**Calculated ionisation energy and band gap of films with (110) faces**

For 8 films with (110) faces, the ionisation energy and band gap were calculated with HSE06@PBE in GPAW. The values are given below. Relaxation of the structures had been done with PBE in advance.

```
crystal,crystal structure,film,ionisation energy (eV),band gap (eV)
HfC(110),zinc blende,7.1 Å,3.731,1.032
CsAu(110),CsCl type,9.3 Å,4.026,1.741
GaP(110),zinc blende,11.7 Å,5.764,1.865
ZnSe2(110),Pa-3,4.5 Å,5.954,1.972
Na2Te(110),antifluorite,15.5 Å,5.206,2.743
Na2Se(110),antifluorite,4.8 Å,5.004,2.900
NaCl(110),rock salt,6.0 Å,7.120,5.294
K2SiF6(110),Fm-3m,11.7 Å,10.128,8.854
```

Ionisation energy: maximum for K2SiF6(110) (10.128 eV), minimum for HfC(110) (3.731 eV). A larger band gap tends to go with a higher ionisation energy, though not in every case. An exception is Na2Se(110): its band gap is larger than that of GaP(110) (2.900 eV against 1.865 eV), yet its ionisation energy is lower (5.004 eV against 5.764 eV).